# Calculated volume per atom and density of crystals that contain antimony

The volume per atom and density of 16 crystals that contain antimony were obtained from MACE-MPA-0 calculations run in MACE, and the results are tabulated here. The mean atomic mass was obtained from the formula of each crystal, not from the calculations.

| crystal | volume per atom (Å³) | mean atomic mass (u) | density (g/cm³) |
|---|---|---|---|
| Ta3Sb (Pm-3n) | 18.5 | 166 | 14.9 |
| MnIrSb (half-Heusler) | 19.0 | 123 | 10.7 |
| HfCu3Sb2 (P4mm) | 18.4 | 102 | 9.2 |
| AuSn2Sb2 (Aea2) | 26.5 | 136 | 8.5 |
| CoSb2 (Pnnm) | 20.7 | 101 | 8.1 |
| AuSn8Sb (C222) | 27.9 | 127 | 7.6 |
| V3Sb2 (R-3m) | 17.9 | 79 | 7.4 |
| Cd4Sb2O (I4/mmm) | 23.0 | 101 | 7.3 |
| GaSb (Pmmn) | 24.1 | 96 | 6.6 |
| AlIn2Sb2As (F222) | 25.2 | 96 | 6.3 |
| MgSnSb2 (Ima2) | 27.8 | 97 | 5.8 |
| Ba3SrBiSb (Pmmm) | 43.2 | 138 | 5.3 |
| Ga5SbAs4P2 (R3) | 23.8 | 69 | 4.8 |
| GaAlSb2 (R3m) | 29.9 | 85 | 4.7 |
| Al3InSb4 (Pmm2) | 31.3 | 85 | 4.5 |
| NaMgSb (P6_3mc) | 32.8 | 56 | 2.9 |

The calculated volume per atom was largest for Ba3SrBiSb (43.2 Å³) and smallest for V3Sb2 (17.9 Å³). Crystals with a larger volume per atom mostly had a lower density. The tendency did not hold for AuSn8Sb and Ga5SbAs4P2. AuSn8Sb had a volume per atom of 27.9 Å³ and a density of 7.6 g/cm³, while Ga5SbAs4P2 had 23.8 Å³ and 4.8 g/cm³, so the larger volume per atom came with the higher density. Although AuSn8Sb had the larger volume per atom, it was the denser of the two, because its atoms were heavier on average (127 u against 69 u for Ga5SbAs4P2). In the comparison of AuSn2Sb2 with Cd4Sb2O, the tendency was broken as well. The volume per atom of AuSn2Sb2 was larger than that of Cd4Sb2O (26.5 Å³ against 23.0 Å³), but its density was higher (8.5 g/cm³ against 7.3 g/cm³). The higher density of AuSn2Sb2 came from the mass of its atoms, which averaged 136 u against 101 u for Cd4Sb2O. This outweighed its larger volume per atom. The volume per atom of Ta3Sb, 18.5 Å³, was close to that of HfCu3Sb2, 18.4 Å³. Their densities differed clearly, however: 14.9 g/cm³ against 9.2 g/cm³.